## Lattice parameter a, formation energy, band gap and density of crystals of space group R32 that contain sulfur

I ran PBE calculations in Quantum ESPRESSO for 7 crystals of space group R32 that contain sulfur. The table gives their lattice parameter a, formation energy, band gap and density.

| crystal | a (Å) | formation energy (eV/atom) | band gap (eV) | density (g/cm³) |
|---|---|---|---|---|
| V3S2 | 5.18 | −0.4970 | 0.000 | 5.02 |
| Ti3S2 | 5.44 | −0.9648 | 0.000 | 4.17 |
| Ni3S2 | 5.72 | −0.3782 | 0.000 | 5.91 |
| AlInS3 | 6.39 | −0.7560 | 1.272 | 3.93 |
| NaLiNb2S6 | 6.58 | −0.8875 | 0.000 | 3.30 |
| CaHfS3 | 6.78 | −1.7365 | 1.759 | 4.41 |
| CaZrS3 | 6.81 | −1.7280 | 1.487 | 3.14 |

Crystals with a higher formation energy mostly have a smaller band gap. It is a tendency, not a strict rule. Against this, AlInS3 has a higher formation energy than Ti3S2 (−0.7560 eV/atom against −0.9648 eV/atom). Its band gap, 1.272 eV, is larger than that of Ti3S2, 0.000 eV. Ni3S2 comes out with the highest formation energy, −0.3782 eV/atom. At the other end is CaHfS3, with −1.7365 eV/atom.